For 12 point defects in crystals that contain oxygen the maximum atomic spin moment and substitution energy were computed with r2SCAN, using VASP 6.6.1, and the results are listed below.

| crystal | crystal structure | defect | max. spin moment of an atom (μB) | substitution energy (eV) |
|---|---|---|---|---|
| CaV2O5 | Pmmn | Fe-doped, cell of 32 atoms | 3.976 | 3.339 |
| BiFeO3 | R3c | Au-doped, cell of 40 atoms | 3.961 | 5.178 |
| IrO2 | P4_2/mnm | Cr-doped, cell of 24 atoms | 2.594 | -3.819 |
| CrO2 | P4_2/mnm | Sc-doped, cell of 24 atoms | 2.278 | -2.126 |
| KNbO3 | R3m | Ru-doped, cell of 35 atoms | 1.879 | 7.095 |
| ZrO2 | P4_2/nmc | Nb-doped, cell of 24 atoms | 0.761 | 3.316 |
| Sr2Ti3O8 | C2/m | Ta-doped, cell of 26 atoms | 0.525 | 1.198 |
| PbO2 | Pa-3 | Al-doped, cell of 48 atoms | 0.435 | -3.503 |
| Ba3MoO6 | C2/m | Lu-doped, cell of 40 atoms | 0.405 | -2.458 |
| TiO2 | P3_121 | F-doped, cell of 27 atoms | 0.297 | 0.801 |
| Ba3Nb2O8 | R-3m | Sn-doped, cell of 26 atoms | 0.252 | 7.745 |
| Na2MoO4 | spinel | Nb-doped, cell of 28 atoms | 0.193 | 0.910 |

The largest maximum atomic spin moment in the table belongs to Fe-doped CaV2O5 (3.976 μB), and the smallest to Nb-doped Na2MoO4 (0.193 μB). The substitution energy does not say much about the maximum atomic spin moment here. The two do not follow any clear pattern. A similar substitution energy does not mean a similar maximum atomic spin moment. Fe-doped CaV2O5 has 3.339 eV and Nb-doped ZrO2 has 3.316 eV, yet the maximum atomic spin moments are 3.976 μB and 0.761 μB.